Listed below are 9 crystals of four elements with their minimum direct gaps. These are calculated values, obtained with mBJ in VASP. All structures had first been relaxed with PBEsol, and the calculations were made on those. The column for mean atomic mass requires no calculation, since it follows from the formula.

| crystal | structure | mean atomic mass (u) | minimum direct gap (eV) |
|---|---|---|---|
| NaZnHI2 | Pmmm | 69 | 2.54 |
| MgZnHgS3 | P3m1 | 64 | 2.01 |
| Ba2HfTiO6 | Amm2 | 60 | 3.92 |
| GaInCu2O4 | C2/m | 47 | 1.08 |
| YV2BiO8 | I-4m2 | 44 | 3.50 |
| AlGa4InN6 | Cm | 42 | 2.54 |
| MgZnGa4O8 | F-43m | 35 | 4.86 |
| YScAl2O6 | R3 | 28 | 5.96 |
| Al7GaP4N4 | Pm | 27 | 0.44 |

- The minimum direct gap ranges from 0.44 eV for Al7GaP4N4 to 5.96 eV for YScAl2O6.
- There is no evident connection between the minimum direct gap and the mean atomic mass among these crystals.
- Taking separately the 5 crystals that contain oxygen, I find a mean minimum direct gap of 3.86 eV, compared with 1.88 eV for the other crystals.